The table below lists the mean nearest-neighbour distance, formation energy and density of 9 crystals of three elements, as I calculated them with PBEsol in VASP. No calculation was needed for the mean atomic mass, since the formula fixes it.

```
crystal   structure  mean nearest-neighbour distance (Å)  mean atomic mass (u)  formation energy (eV/atom)  density (g/cm³)
KYAg10       P6/mmm                                 2.84                100.56                       -0.02             8.27
Al2SeS2        Imm2                                 2.31                 39.41                       -0.96             2.94
ScHfB4         Immm                                 2.04                 44.45                       -1.01             7.56
Sc2Si2O7     P2_1/m                                 1.70                 23.46                       -3.21             3.49
CaZn3S4        P3m1                                 2.36                 45.56                       -1.01             3.51
TaPdSi         Pnma                                 2.48                105.15                       -0.68            11.83
LiOsO3          R3c                                 1.93                 49.03                       -1.41             8.36
Ti3SiGe4       P3m1                                 2.45                 57.78                        0.47             4.05
Sn2As2O7     P2_1/c                                 1.77                 45.39                       -1.27             4.51
```

In most pairs of crystals, the one with the higher mean atomic mass also has the higher density. I note CaZn3S4 and ScHfB4 as one departure from the rule. The mean atomic mass of CaZn3S4 (45.56 u) is higher than that of ScHfB4 (44.45 u), and still its density, 3.51 g/cm³, is lower than 7.56 g/cm³. The lower density of CaZn3S4 comes from the larger volume per atom: 21.533 Å³ for CaZn3S4 against 9.766 Å³ for ScHfB4. This more than makes up for the heavier atoms of CaZn3S4. In this table the highest density belongs to TaPdSi, with 11.83 g/cm³, and the lowest density to Al2SeS2, with 2.94 g/cm³.